We calculated the band gap and electron affinity of 12 films that contain arsenic. The method was HSE06@PBE, and the program was GPAW 26.7.0. The structures used here come from an earlier relaxation with r2SCAN.

<table>
<tr><th>crystal</th><th>crystal structure</th><th>film</th><th>band gap (eV)</th><th>electron affinity (eV)</th></tr>
<tr><td>Cs4CdAsP(11-20)</td><td>R3m</td><td>15.5 Å</td><td>0.958</td><td>1.8</td></tr>
<tr><td>Sr3As4(010)</td><td>Fdd2</td><td>8.9 Å</td><td>1.238</td><td>2.4</td></tr>
<tr><td>CaBe2As2(11-20)</td><td>P-3m1</td><td>5.8 Å</td><td>1.438</td><td>3.1</td></tr>
<tr><td>AlGa4As5(100)</td><td>Imm2</td><td>4.0 Å</td><td>2.350</td><td>3.4</td></tr>
<tr><td>Al2B3As5(100)</td><td>C2</td><td>12.4 Å</td><td>1.423</td><td>3.5</td></tr>
<tr><td>Al4GaSb4As(010)</td><td>Cm</td><td>4.3 Å</td><td>2.056</td><td>3.5</td></tr>
<tr><td>Ga2AsP(11-20)</td><td>R3m</td><td>7.8 Å</td><td>1.779</td><td>3.7</td></tr>
<tr><td>ZnSnAsP(010)</td><td>Cc</td><td>4.1 Å</td><td>1.644</td><td>4.0</td></tr>
<tr><td>Ga3AlAs4(11-20)</td><td>P3m1</td><td>6.0 Å</td><td>1.537</td><td>4.2</td></tr>
<tr><td>Al2GaAs2P(010)</td><td>Imm2</td><td>5.9 Å</td><td>1.173</td><td>4.6</td></tr>
<tr><td>AlGa2AsP2(11-20)</td><td>P3m1</td><td>5.9 Å</td><td>1.121</td><td>4.7</td></tr>
<tr><td>AlAs(110)</td><td>zinc blende</td><td>6.1 Å</td><td>0.982</td><td>4.8</td></tr>
</table>

Of all crystals here, AlAs(110) has the largest electron affinity. Its value is 4.8 eV. The smallest electron affinity belongs to Cs4CdAsP(11-20), with 1.8 eV. In this table, the electron affinity and the band gap show no clear relation.